# Computed band gap, effective electron mass and effective hole mass across crystals of space group P3m1

This table gathers calculated values of band gap, effective electron mass and effective hole mass for 8 crystals of space group P3m1. The calculations used PBE and were run in SIESTA. We used structures previously relaxed at the PBEsol level.

| crystal | band gap (eV) | electron mass (mₑ) | hole mass (mₑ) |
|---|---|---|---|
| TiSi4C5 | 1.1 | 1.249 | 0.8 |
| ZrSi2GeO8 | 4.1 | 0.718 | 1.8 |
| Si2GeSnO8 | 3.1 | 0.680 | 2.2 |
| La2YAlO6 | 2.7 | 0.630 | 3.8 |
| Sc2GaBN4 | 2.6 | 0.323 | 0.6 |
| Cu5AuI6 | 1.3 | 0.178 | 0.5 |
| Ga2InP3 | 1.1 | 0.101 | 0.2 |
| ZnCd7Te8 | 1.0 | 0.075 | 0.2 |

Crystals with a larger band gap tend to have a larger effective hole mass as well. The trend does not hold for ZrSi2GeO8 and La2YAlO6. Although ZrSi2GeO8 has the larger band gap (4.1 eV versus 2.7 eV), its effective hole mass of 1.8 mₑ is smaller than the 3.8 mₑ of La2YAlO6. Among these crystals, ZrSi2GeO8 has the largest band gap (4.1 eV) and ZnCd7Te8 the smallest (1.0 eV).